The following table gathers the Young's modulus, elastic constant C44 and density of 10 crystals of space group P-4m2. All values come from calculations with PET-OMat-S, carried out in UPET.

```json
[
  {"crystal": "B2PN", "Young's modulus (GPa)": 454.55, "C44 (GPa)": 226.56, "density (g/cm³)": 3.2},
  {"crystal": "MnFeNi3Cu3", "Young's modulus (GPa)": 165.86, "C44 (GPa)": 95.20, "density (g/cm³)": 8.5},
  {"crystal": "Mn3Co3Sn2", "Young's modulus (GPa)": 124.16, "C44 (GPa)": 70.23, "density (g/cm³)": 8.6},
  {"crystal": "GaInP2", "Young's modulus (GPa)": 95.21, "C44 (GPa)": 49.17, "density (g/cm³)": 4.3},
  {"crystal": "Cd3Cu7Ag2", "Young's modulus (GPa)": 79.73, "C44 (GPa)": 45.19, "density (g/cm³)": 9.2},
  {"crystal": "Ce4MnFe3Si4", "Young's modulus (GPa)": 75.36, "C44 (GPa)": 7.20, "density (g/cm³)": 6.8},
  {"crystal": "Sc2Co3Ru3C2", "Young's modulus (GPa)": 284.26, "C44 (GPa)": 92.75, "density (g/cm³)": 8.0},
  {"crystal": "Ni2PCl", "Young's modulus (GPa)": 62.40, "C44 (GPa)": 17.82, "density (g/cm³)": 4.9},
  {"crystal": "Li2VS2", "Young's modulus (GPa)": 39.97, "C44 (GPa)": 13.69, "density (g/cm³)": 2.3},
  {"crystal": "Na2FeCoAs2", "Young's modulus (GPa)": 70.53, "C44 (GPa)": 24.17, "density (g/cm³)": 4.8}
]
```

In the table, B2PN has the highest Young's modulus and Li2VS2 the lowest, with values of 454.55 GPa and 39.97 GPa respectively. On the whole, crystals with a higher elastic constant C44 also tend to have a higher Young's modulus, although the trend is not without exceptions. Ni2PCl is one case that doesn't fit. Its elastic constant C44 of 17.82 GPa is higher than the 7.20 GPa of Ce4MnFe3Si4. Its Young's modulus of 62.40 GPa is lower than the 75.36 GPa of Ce4MnFe3Si4.